Calculated volume per atom and formation energy: crystals of three elements

The table below collects the volume per atom and formation energy for 9 crystals of three elements, computed with SevenNet-0 in SevenNet 0.13.0. Mean atomic mass is different: there is no calculation behind it, just the chemical formula.

| crystal | structure | volume per atom (Å³) | mean atomic mass (u) | formation energy (eV/atom) |
|---|---|---|---|---|
| Ga2SbP | P3m1 | 24.875 | 73.05 | -0.219 |
| PdPtS2 | P-3m1 | 16.716 | 91.41 | -0.179 |
| Au5Pb2O6 | P-31m | 16.526 | 115.02 | -0.339 |
| ScIn3N4 | Pm | 15.676 | 55.68 | -0.391 |
| Cr2MoGe6 | C222 | 15.033 | 70.64 | -0.075 |
| Hf2GeN4 | P-3m1 | 13.630 | 69.38 | -0.888 |
| CdSiN2 | Pna2_1 | 12.218 | 42.13 | -0.584 |
| CaMgO2 | Imma | 11.978 | 24.10 | -2.745 |
| Nb6C5N | P-31m | 11.353 | 52.62 | -0.537 |

There's a trend here: go to a higher mean atomic mass and the formation energy tends to be higher too. One exception is Au5Pb2O6 against Cr2MoGe6: Au5Pb2O6 has the higher mean atomic mass (115.02 u against 70.64 u), yet its formation energy is lower, -0.339 eV/atom against -0.075 eV/atom. Nothing in the table has a formation energy above that of Cr2MoGe6, -0.075 eV/atom, or below that of CaMgO2, -2.745 eV/atom.